**Crystals of space group R3: effective electron mass and lattice parameter a**

The table below lists the effective electron mass and lattice parameter a of 11 crystals of space group R3, calculated with r2SCAN+rVV10 in the unnamed plane-wave code.

| crystal | electron mass (mₑ) | a (Å) |
|---|---|---|
| TiCoCl6 | 2.87 | 6.04 |
| TiGaCl6 | 2.85 | 6.14 |
| LaGaBi2O6 | 2.00 | 5.78 |
| Cr2SiGeS6 | 1.44 | 5.97 |
| LaGaB2O6 | 0.65 | 4.95 |
| KNaTaNbO6 | 0.60 | 5.59 |
| Li2BiPO6 | 0.56 | 5.04 |
| Li2BiSbO6 | 0.48 | 5.32 |
| Mg4SiGeSn2O12 | 0.37 | 5.06 |
| AlGa2InO6 | 0.27 | 5.05 |
| AlGaIn2O6 | 0.26 | 5.19 |

The largest lattice parameter a belongs to TiGaCl6, and the smallest to LaGaB2O6. Crystals with a larger effective electron mass mostly have a larger lattice parameter a as well.

It does not hold for LaGaB2O6 and AlGaIn2O6. Here the crystal with the larger effective electron mass, LaGaB2O6 (0.65 mₑ against 0.26 mₑ), is also the one whose lattice parameter a is smaller (4.95 Å against 5.19 Å). On average, the lattice parameter a comes to 5.25 Å for the 8 crystals that contain oxygen and to 6.05 Å for the remaining ones.

Not every crystal here has necessarily been made. Calculations like these cannot tell which ones can be, and some exist only on paper.